For 11 crystals of space group P4/mmm, we calculated density, maximum atomic spin moment and volume per atom with PBEsol in Quantum ESPRESSO 7.5. The results are in the table. The column with mean atomic mass needs no calculation. The formula fixes it.

```json
[
  {"crystal": "Al2CoIr", "density (g/cm³)": 10.3, "max. spin moment of an atom (μB)": 0.18, "mean atomic mass (u)": 76.3, "volume per atom (Å³)": 12.33},
  {"crystal": "Co2IrMo", "density (g/cm³)": 13.8, "max. spin moment of an atom (μB)": 0.39, "mean atomic mass (u)": 101.5, "volume per atom (Å³)": 12.24},
  {"crystal": "Ti2CoCu", "density (g/cm³)": 6.8, "max. spin moment of an atom (μB)": 0.42, "mean atomic mass (u)": 54.6, "volume per atom (Å³)": 13.23},
  {"crystal": "AgRh", "density (g/cm³)": 11.6, "max. spin moment of an atom (μB)": 0.57, "mean atomic mass (u)": 105.4, "volume per atom (Å³)": 15.10},
  {"crystal": "Sr2ZrVO6", "density (g/cm³)": 5.4, "max. spin moment of an atom (μB)": 0.69, "mean atomic mass (u)": 41.3, "volume per atom (Å³)": 12.67},
  {"crystal": "In2CoCu", "density (g/cm³)": 9.5, "max. spin moment of an atom (μB)": 0.71, "mean atomic mass (u)": 88.0, "volume per atom (Å³)": 15.35},
  {"crystal": "Co3Ir", "density (g/cm³)": 13.4, "max. spin moment of an atom (μB)": 1.79, "mean atomic mass (u)": 92.3, "volume per atom (Å³)": 11.42},
  {"crystal": "Co7Pd6Pt", "density (g/cm³)": 11.6, "max. spin moment of an atom (μB)": 1.98, "mean atomic mass (u)": 89.0, "volume per atom (Å³)": 12.76},
  {"crystal": "TaCrN2", "density (g/cm³)": 11.2, "max. spin moment of an atom (μB)": 2.13, "mean atomic mass (u)": 65.2, "volume per atom (Å³)": 9.67},
  {"crystal": "Fe4Ni2PdPt", "density (g/cm³)": 11.0, "max. spin moment of an atom (μB)": 2.80, "mean atomic mass (u)": 80.3, "volume per atom (Å³)": 12.10},
  {"crystal": "FePd6Sb", "density (g/cm³)": 11.3, "max. spin moment of an atom (μB)": 3.44, "mean atomic mass (u)": 102.0, "volume per atom (Å³)": 15.01}
]
```

Across the table, the density ranges from 5.4 g/cm³ for Sr2ZrVO6 to 13.8 g/cm³ for Co2IrMo. Crystals with a higher mean atomic mass mostly have a higher density as well. Compare In2CoCu and TaCrN2. In2CoCu has a higher mean atomic mass (88.0 u, against 65.2 u for TaCrN2), but a lower density (9.5 g/cm³, against 11.2 g/cm³). For In2CoCu, the volume per atom is 15.35 Å³. For TaCrN2, it is 9.67 Å³. Because density is mean atomic mass divided by volume per atom, this extra room makes In2CoCu the less dense one despite its heavier atoms. Of the crystals, 3 contain iridium. Their mean density is 12.5 g/cm³, against 9.8 g/cm³ for the others.